## Table of density and volume per atom for crystals that contain oxygen

The density and volume per atom in the following table are calculated values. They were obtained with optB88-vdW+U in VASP for 12 crystals that contain oxygen. You do not need a calculation for the mean atomic mass: it is determined by the formula alone.

| crystal | density (g/cm³) | mean atomic mass (u) | volume per atom (Å³) |
|---|---|---|---|
| Ni3O4 (Fd-3m) | 6.3 | 34 | 9.035 |
| TiNbO4 (Cmmm) | 5.0 | 34 | 11.377 |
| MgGaInO4 (Imma) | 5.5 | 39 | 11.873 |
| MgO (zinc blende) | 2.8 | 20 | 12.033 |
| HfTiTa2O8 (Cmm2) | 8.2 | 60 | 12.095 |
| Mn3MoO6 (R-3) | 4.9 | 36 | 12.112 |
| HfTiTaNbO8 (Cmm2) | 7.1 | 52 | 12.180 |
| PbTiO3 (cubic perovskite) | 8.0 | 61 | 12.599 |
| CeSnO4 (P4/nmm) | 7.1 | 54 | 12.653 |
| Cu2O (Pn-3m) | 6.1 | 48 | 13.015 |
| CeO2 (fluorite) | 6.9 | 57 | 13.832 |
| Ba2TiPbO6 (P4mm) | 7.0 | 63 | 14.909 |

- Of all crystals in the table, HfTiTa2O8 has the highest density (8.2 g/cm³), and MgO has the lowest density (2.8 g/cm³).
- If you compare the density and the mean atomic mass column, you will see that a higher density mostly goes with a higher mean atomic mass.
- Not every pair fits. Take Ni3O4 (density 6.3 g/cm³, mean atomic mass 34 u) and MgGaInO4 (density 5.5 g/cm³, mean atomic mass 39 u): Ni3O4 has the higher density, yet its mean atomic mass is lower.
- Why is MgGaInO4 less dense than Ni3O4 when its atoms are heavier? They take up more room: 11.873 Å³ per atom for MgGaInO4 and 9.035 Å³ for Ni3O4. With density equal to mean atomic mass over volume per atom, this accounts for the difference.
- If you split the table into the 5 crystals that contain titanium and the rest, the mean density is 7.1 g/cm³ for the first group and 5.7 g/cm³ for the second.